Crystals that contain sulfur: density and band gap

Listed here are 13 crystals that contain sulfur and their density and band gap, each value calculated by GPAW 26.7.0 with PBE.

```
crystal	density (g/cm³)	band gap (eV)
NbVS5 (Pmn2_1)	2.34	0.67
Ti4TeS3 (P-6m2)	5.26	0.00
Zn2CdS3 (P3m1)	4.27	1.40
NaInS2 (R-3m)	3.90	1.83
Hg2TeS (R-3m)	9.21	0.00
ZrTiS4 (P4/nbm)	3.74	0.29
Cd3HgSe3S (Pm)	5.79	0.19
In2Cu2TeSe2S (C2)	5.43	0.00
ScMn2CuS4 (P4/mmm)	4.45	0.00
K3BiS4 (Cmc2_1)	3.03	1.22
MgCd3S4 (Cmmm)	5.07	0.24
WSn3S8 (R-3m)	4.56	0.00
Sb3S4 (P6_3/m)	4.57	0.00
```

The density of Hg2TeS, 9.21 g/cm³, is the highest in the table. That of NbVS5, 2.34 g/cm³, is the lowest. A larger band gap generally goes with a lower density here, though not in every case. Cd3HgSe3S and ScMn2CuS4 go against this: Cd3HgSe3S has the larger band gap (0.19 eV against 0.00 eV) but the higher density (5.79 g/cm³ against 4.45 g/cm³). A further exception is NaInS2 versus NbVS5. Despite the larger band gap of NaInS2, 1.83 eV against 0.67 eV, its density is higher, 3.90 g/cm³ against 2.34 g/cm³. Density averages 6.63 g/cm³ over the 3 crystals that contain tellurium and 4.17 g/cm³ over the remaining ones.